Calculated values of the maximum gap near the Fermi level, distance to the site's neighbours and change in volume per atom for 8 point defects in crystals that contain phosphorus are summarized below. The calculations used r2SCAN as implemented in VASP 6.6.1.

| crystal | crystal structure | defect | max. gap near the Fermi level (eV) | mean distance to neighbours (Å) | change in volume (%) |
|---|---|---|---|---|---|
| GaAlP2 | R3m | N-doped, cell of 28 atoms | 0.9 | 1.959 | −4.50 |
| Al4AsP3 | I-42m | Sn-doped, −0.5% biaxial strain in the (001) plane, cell of 32 atoms | 0.6 | 2.612 | 1.65 |
| LaYP2O8 | I-4m2 | 16.7% Ge | 5.7 | 1.743 | 2.02 |
| AlGa2In3P6 | P3m1 | Pb-doped, cell of 36 atoms | 0.5 | 2.713 | 2.39 |
| Al4As3P | Pmm2 | 6.25% Pb | 1.0 | 2.754 | 2.53 |
| BPS4 | I-4 | Si-doped, cell of 30 atoms | 2.6 | 2.125 | 2.79 |
| BPO4 | I-4 | Si-doped, cell of 48 atoms | 7.6 | 1.658 | 4.73 |
| K2BaMgP2O8 | P-3m1 | Bi-doped, cell of 42 atoms | 3.5 | 1.969 | 5.02 |

Crystals with a larger distance to the site's neighbours tend to have a smaller maximum gap near the Fermi level, although the trend is not strict. An example that departs from the trend is Al4As3P with 6.25% Pb. Its distance to the site's neighbours of 2.754 Å lies above the 2.612 Å of Sn-doped Al4AsP3, yet its maximum gap near the Fermi level is larger: 1.0 eV against 0.6 eV.

The 3 crystals that contain oxygen have a mean maximum gap near the Fermi level of 5.6 eV, the others one of 1.1 eV. The maximum gap near the Fermi level ranges from 0.5 eV for Pb-doped AlGa2In3P6 to 7.6 eV for Si-doped BPO4.